### Table of maximum gap near the Fermi level and maximum shift of a host atom for point defects in crystals that contain oxygen

Listed here are 12 point defects in crystals that contain oxygen with their maximum gap near the Fermi level and maximum shift of a host atom, calculated at the PW91 level using SIESTA.

```
crystal    crystal structure                                               defect  max. gap near the Fermi level (eV)  max. shift of a host atom (Å)
Mg2ZnCdO4               P3m1                         Cd vacancy, cell of 31 atoms                               1.141                           0.49
ZrHfO4                 P-4m2                         Hf vacancy, cell of 23 atoms                               2.896                           0.21
SnO2                P4_2/mnm                         Sn vacancy, cell of 23 atoms                               0.320                           0.05
TiO2                P4_2/mnm                     O interstitial, cell of 25 atoms                               2.050                           0.86
HfSnO4                  Cmmm  O vacancy (next to 1 Hf and 2 Sn), cell of 23 atoms                               0.774                           0.18
SrMoO4                I4_1/a                         Sr vacancy, cell of 23 atoms                               3.186                           0.33
MgCO3                   R-3c                         Mg vacancy, cell of 39 atoms                               4.885                           0.13
LiPbIO                  C2/m                     I interstitial, cell of 25 atoms                               1.832                           1.47
MgZn5O6                 P3m1            O vacancy (site 4 of 6), cell of 35 atoms                               1.304                           0.29
KNa2AuO2                Pnnm                          K vacancy, cell of 23 atoms                               2.013                           0.16
MgZnO2                  R-3m                     H interstitial, cell of 29 atoms                               2.330                           0.22
CaMgZnO3                P3m1  O vacancy (next to 3 Mg and 1 Zn), cell of 23 atoms                               1.289                           0.29
```

No clear trend links the maximum shifts of a host atom in the table to the maximum gaps near the Fermi level. Of the crystals in the table, the Mg vacancy in MgCO3 has the largest maximum gap near the Fermi level (4.885 eV) and the Sn vacancy in SnO2 the smallest (0.320 eV).